Calculated longitudinal speed of sound and Young's modulus of crystals of space group P-43m

For 17 crystals of space group P-43m, the longitudinal speed of sound and Young's modulus were calculated with r2SCAN in the unnamed plane-wave code and are given below.

\begin{tabular}{lrr}
\hline
crystal & longitudinal speed of sound (km/s) & Young's modulus (GPa) \\
\hline
Sn5C3 & 4.8 & 110 \\
Si5Ge3 & 7.0 & 156 \\
MgBe7C4 & 12.3 & 344 \\
CrReO4 & 4.2 & 43 \\
SiSn3C4 & 7.0 & 265 \\
CdHg3Te4 & 2.8 & 30 \\
SiGe7 & 5.5 & 137 \\
Ge3Sn5 & 4.1 & 79 \\
Al4PN3 & 9.9 & 241 \\
Cu4SO & 4.3 & 7 \\
Sc3AlN4 & 8.3 & 146 \\
Si3As4 & 5.5 & 113 \\
Ge3C5 & 9.2 & 450 \\
V4Fe4Bi3Sb & 4.7 & 112 \\
In4AsP3 & 4.7 & 85 \\
ZnCd3O4 & 4.7 & 57 \\
In4Sb3P & 3.8 & 61 \\
\hline
\end{tabular}

The longitudinal speed of sound ranges from 2.8 km/s for CdHg3Te4 to 12.3 km/s for MgBe7C4. The longitudinal speed of sound follows the Young's modulus in most cases: a higher Young's modulus, a higher longitudinal speed of sound.

In4Sb3P and Cu4SO do not follow this: In4Sb3P has the higher Young's modulus (61 GPa against 7 GPa), but its longitudinal speed of sound is lower (3.8 km/s against 4.3 km/s). The mean longitudinal speed of sound is 8.3 km/s for the 4 crystals that contain carbon and 5.3 km/s for all others.